17 crystals of three elements with their band gaps, calculated with B3PW91 in PySCF. Structures were relaxed beforehand with PBE. Mean atomic mass comes from the formula alone.

| crystal | mean atomic mass (u) | band gap (eV) |
|---|---|---|
| HgCdTe2 (R3m) | 142 | 0.530 |
| Pb4Se3S (Pm-3m) | 137 | 1.174 |
| HgCdSe2 (R3m) | 118 | 0.521 |
| Cd2HgSe3 (Imm2) | 110 | 0.942 |
| InCuTe2 (P-4m2) | 108 | 0.698 |
| InCuTe2 (P3m1) | 108 | 0.000 |
| Cd2TeSe (R3m) | 108 | 1.117 |
| Cd2TeSe (P-4m2) | 108 | 1.387 |
| InSbSe2 (P3m1) | 99 | 1.740 |
| Zn3Te2Se (P3m1) | 88 | 1.666 |
| In4SbP3 (P-43m) | 84 | 0.853 |
| In2AsP (P3m1) | 84 | 0.798 |
| BaSnO3 (cubic perovskite) | 61 | 1.891 |
| BaZrO3 (cubic perovskite) | 55 | 4.838 |
| LiZnAs (half-Heusler) | 49 | 1.556 |
| BaTiO3 (cubic perovskite) | 47 | 3.288 |
| LiZnN (half-Heusler) | 29 | 1.841 |

Crystals with a higher mean atomic mass mostly have a smaller band gap. Cd2TeSe (P-4m2) and In2AsP go against this. Cd2TeSe (P-4m2) has the higher mean atomic mass (108 u against 84 u) but a larger band gap (1.387 eV against 0.798 eV). The largest band gap belongs to BaZrO3 at 4.838 eV, the smallest band gap to InCuTe2 (P3m1) at 0.000 eV. 3 crystals contain barium. Their mean band gap is 3.339 eV, that of the others 1.059 eV.